Here we look at 7 sheets that contain sulfur. The table shows their band gap and layer spacing. We calculated these values with optB86b-vdW, using VASP 6.6.1.

```json
[
  {"crystal": "TiSnSe3S", "form": "3 layers", "band gap (eV)": 0.00, "layer spacing (Å)": 6.11},
  {"crystal": "WTeS", "form": "2 layers", "band gap (eV)": 0.16, "layer spacing (Å)": 6.61},
  {"crystal": "SnSeS", "form": "turned 180°, S over S", "band gap (eV)": 0.63, "layer spacing (Å)": 6.06},
  {"crystal": "SiSeS", "form": "2 layers", "band gap (eV)": 0.45, "layer spacing (Å)": 5.99},
  {"crystal": "SnS2", "form": "3 layers", "band gap (eV)": 1.31, "layer spacing (Å)": 5.92},
  {"crystal": "SnTeS", "form": "parallel, Te over Te", "band gap (eV)": 0.00, "layer spacing (Å)": 6.34},
  {"crystal": "HfS2", "form": "4 layers", "band gap (eV)": 1.09, "layer spacing (Å)": 5.86}
]
```

A pattern appears when we sort by layer spacing. As the layer spacing becomes larger, the band gap mostly becomes smaller. Some crystals may break the pattern. Take WTeS and TiSnSe3S as a counterexample. Their layer spacing values are 6.61 Å and 6.11 Å. Their band gap values are 0.16 eV and 0.00 eV. So WTeS has the larger layer spacing, but its band gap is larger.